# Point defects in crystals that contain niobium compared by gap between filled and empty levels, maximum shift of a host atom, outward shift of the neighbours and defect formation energy

Here we compare 10 point defects in crystals that contain niobium by their gap between filled and empty levels, maximum shift of a host atom, outward shift of the neighbours and defect formation energy. All values come from calculations with r2SCAN in the unnamed plane-wave code.

| crystal | crystal structure | defect | gap between filled and empty levels (eV) | max. shift of a host atom (Å) | mean outward shift of neighbours (Å) | defect formation energy (eV) |
|---|---|---|---|---|---|---|
| LiNbO2 | P6_3/mmc | O vacancy, cell of 31 atoms | 1.266 | 0.075 | 0.04 | 6.0 |
| Lu4NbAlO10 | Cc | O vacancy (site 4 of 10), cell of 31 atoms | 1.040 | 0.230 | -0.14 | 6.5 |
| Nb2O5 | – | O vacancy (site 1 of 5), sheet, cell of 27 atoms | 0.591 | 0.220 | -0.02 | 6.0 |
| Y2TaNbO8 | C2 | Nb-on-Y antisite (site 1 of 2), cell of 24 atoms | 0.434 | 0.076 | -0.06 | 5.4 |
| TaNbO5 | Amm2 | O vacancy (next to 1 Nb and 1 Ta), +2.4% biaxial strain in the (001) plane, cell of 27 atoms | 0.323 | 0.503 | 0.38 | 6.1 |
| NbP | I4_1md | Nb-on-P antisite, +1% biaxial strain in the (001) plane, cell of 36 atoms | 0.000 | 0.218 | 0.12 | 7.0 |
| Li2TaNbO6 | R3 | Nb vacancy, cell of 39 atoms | 0.000 | 0.679 | 0.25 | 18.4 |
| Cs3NbO8 | I-42m | Cs vacancy (8-fold site), cell of 47 atoms | 0.000 | 0.152 | 0.08 | 4.2 |
| NaLiTaNbO6 | R3 | Li vacancy, cell of 39 atoms | 0.000 | 0.136 | 0.09 | 5.9 |
| Ba3MgTaNbO9 | P3m1 | Ba vacancy (site 1 of 3), cell of 29 atoms | 0.000 | 0.173 | 0.03 | 10.0 |

Crystals with a higher defect formation energy mostly have a larger maximum shift of a host atom as well. The O vacancy in LiNbO2 runs against this tendency: its defect formation energy is higher than that of the Cs vacancy in Cs3NbO8 (6.0 eV against 4.2 eV), yet its maximum shift of a host atom is smaller (0.075 Å against 0.152 Å). The defects are neutral, and their energies refer to atoms exchanged with the pure elements.